The effective electron mass and band gap of 7 crystals of space group P3m1 are listed below. They were computed with GPAW 26.7.0, using GLLB-SC. The geometry of each crystal was relaxed beforehand, using r2SCAN. The mean atomic mass in the table was not calculated. It is taken from the formula.

| crystal | electron mass (mₑ) | mean atomic mass (u) | band gap (eV) |
|---|---|---|---|
| ScInO3 | 0.41 | 41.6 | 4.3 |
| Mg3Zn3SeS5 | 0.24 | 42.4 | 3.3 |
| Si7GeC8 | 0.36 | 22.8 | 3.1 |
| Zn2CdSe3 | 0.11 | 80.0 | 1.7 |
| AlIn3AsP3 | 0.10 | 67.4 | 1.3 |
| Mg3Hg3SeS5 | 0.14 | 76.2 | 0.9 |
| MgSnPbS3 | 0.33 | 74.4 | 0.6 |

The effective electron mass is largest for ScInO3, with 0.41 mₑ. It is smallest for AlIn3AsP3, with 0.10 mₑ. Crystals with a higher mean atomic mass mostly have a smaller effective electron mass. There are exceptions. Mg3Hg3SeS5 and AlIn3AsP3 go against this tendency. The mean atomic mass of Mg3Hg3SeS5 is higher, 76.2 u against 67.4 u. Yet its effective electron mass is larger, 0.14 mₑ against 0.10 mₑ. The mean effective electron mass is 0.16 mₑ for the 3 crystals that contain selenium. It is 0.30 mₑ for the remaining crystals. ScInO3 and Mg3Zn3SeS5 have nearly the same mean atomic mass, 41.6 u and 42.4 u. Their effective electron mass differs clearly, 0.41 mₑ against 0.24 mₑ.

Not every crystal here has been made. Calculations of this kind cannot tell whether it can be. Some are known only on paper.